Let's look at 7 films that contain cadmium. We use GPAW with LDA to calculate their work function, surface energy and band gap, and the table sums them up.

| crystal | crystal structure | film | work function (eV) | surface energy (J/m²) | band gap (eV) |
|---|---|---|---|---|---|
| Mg3Cd(111) | Cu3Au type | 12.5 Å | 4.03 | 0.642 | 0.0 |
| MnCdTe2(11-20) | P-3m1 | 6.1 Å | 4.93 | 0.523 | 0.0 |
| LiCd(110) | Fd-3m | 9.2 Å | 4.16 | 0.892 | 0.0 |
| InCdAg(110) | Fmmm | 4.7 Å | 4.32 | 0.788 | 0.0 |
| Mg2CdO3(10-10) | P-3m1 | 5.3 Å | 2.99 | 2.509 | 0.0 |
| CdSe(110) | rock salt | 6.0 Å | 5.12 | 0.787 | 0.0 |
| Cd2SeS(110) | P4/mmm | 8.2 Å | 5.28 | 0.442 | 0.0 |

If we compare any two crystals, the one with the larger work function most often has the lower surface energy. Take InCdAg(110) and Mg3Cd(111). The work function of InCdAg(110) is larger, 4.32 eV against 4.03 eV, but its surface energy, 0.788 J/m², is higher than that of Mg3Cd(111), 0.642 J/m².